## Computed net spin moment per atom and mean nearest-neighbour distance for films that contain rhodium

For 6 films that contain rhodium, we calculated the net spin moment per atom and mean nearest-neighbour distance. The calculations used PBE and were carried out in Quantum ESPRESSO 7.5.

| crystal | crystal structure | film | net moment per atom (μB) | mean nearest-neighbour distance (Å) |
|---|---|---|---|---|
| FeRh(110) | CsCl type | 4.3 Å | 2.166 | 2.522 |
| CoRh(11-20) | R-3m | 4.0 Å | 1.398 | 2.439 |
| CoRh2(001) | – | 12 Å, Co at the surface | 0.831 | 2.578 |
| NiRhIr(0001) | – | 13 Å, Rh at the surface | 0.439 | 2.574 |
| CuRh2(101) | I4/mcm | 9.1 Å | 0.093 | 2.486 |
| Al2CoRh(110) | P4/mmm | 6.2 Å | 0.086 | 2.487 |

Of all the crystals here, FeRh(110) has the largest net spin moment per atom, at 2.166 μB. Al2CoRh(110) has the smallest, at 0.086 μB. There is no clear link between the mean nearest-neighbour distance and the net spin moment per atom in these crystals.